# Table of density and effective electron mass: crystals that contain zirconium

Listed below are density and effective electron mass of 9 crystals that contain zirconium. All values were calculated with PBEsol using CP2K 2026.2.

```
crystal	structure	density (g/cm³)	electron mass (mₑ)
ZrHfSn2S8	C222	4.06	0.65
ZrTiGe2O6	I4mm	4.76	0.43
ZrSi2GeO8	Imm2	4.98	0.37
BaCaZr2O6	Amm2	5.21	0.68
ZrHfGe2O8	Cm	5.97	0.56
CaZrTiPbO6	F-43m	6.16	0.61
ZrHfTiSiO8	I-4	6.43	2.34
ZrTiPb2O6	P4mm	7.90	0.81
Zr2Hf3O10	I4/mmm	9.15	0.92
```

A higher density tends to go with a larger effective electron mass, though not without exceptions. The tendency fails for ZrSi2GeO8 and ZrHfSn2S8: density 4.98 g/cm³ against 4.06 g/cm³, effective electron mass 0.37 mₑ against 0.65 mₑ. The crystal with the higher density, ZrSi2GeO8, has the smaller effective electron mass.